This entry covers 14 crystals of four elements. Their effective hole mass, volume per atom and effective electron mass were calculated with LDA, using GPAW 26.7.0. Mean atomic masses are taken from the formulas.

| crystal | structure | mean atomic mass (u) | hole mass (mₑ) | volume per atom (Å³) | electron mass (mₑ) |
|---|---|---|---|---|---|
| W3MoSe7S | P3m1 | 102.69 | 1.0 | 19.1 | 0.46 |
| AlInCdSe4 | I-4 | 81.44 | 0.3 | 25.4 | 0.13 |
| GaBSbAs | R3m | 69.30 | 0.2 | 19.8 | 0.29 |
| MgZnHgS3 | P3m1 | 64.41 | 0.4 | 21.6 | 0.12 |
| BeCdSeS | R3m | 58.11 | 0.4 | 20.0 | 0.18 |
| Ba2TaAlO6 | Fm-3m | 57.86 | 1.1 | 12.3 | 0.78 |
| HfGeSn2O8 | Cmm2 | 51.38 | 1.5 | 11.2 | 0.29 |
| AlGaAsP | P3m1 | 50.65 | 0.2 | 21.2 | 0.31 |
| Sc2GaInO6 | P-3m1 | 37.04 | 0.7 | 11.7 | 0.30 |
| Al2GaInO6 | R3 | 33.45 | 1.8 | 9.6 | 0.30 |
| BaSrFeH6 | F-43m | 31.87 | 6.3 | 11.8 | 1.40 |
| Al5GaP2N4 | P31m | 26.88 | 0.6 | 13.2 | 0.22 |
| Al3InB2N6 | P3m1 | 25.12 | 0.8 | 9.5 | 0.60 |
| LaYH6O6 | P-6 | 23.56 | 1.0 | 8.8 | 0.55 |

Crystals with a larger volume per atom mostly have a smaller effective hole mass. The tendency has exceptions. Compare BaSrFeH6 with LaYH6O6. The volume per atom of BaSrFeH6 is larger, at 11.8 Å³ versus 8.8 Å³. Its effective hole mass, at 6.3 mₑ versus 1.0 mₑ, is larger all the same. One more exception comes from MgZnHgS3 and GaBSbAs. Although the volume per atom of MgZnHgS3 is larger at 21.6 Å³, compared with 19.8 Å³ for GaBSbAs, the effective hole mass of MgZnHgS3 is larger at 0.4 mₑ, compared with 0.2 mₑ for GaBSbAs.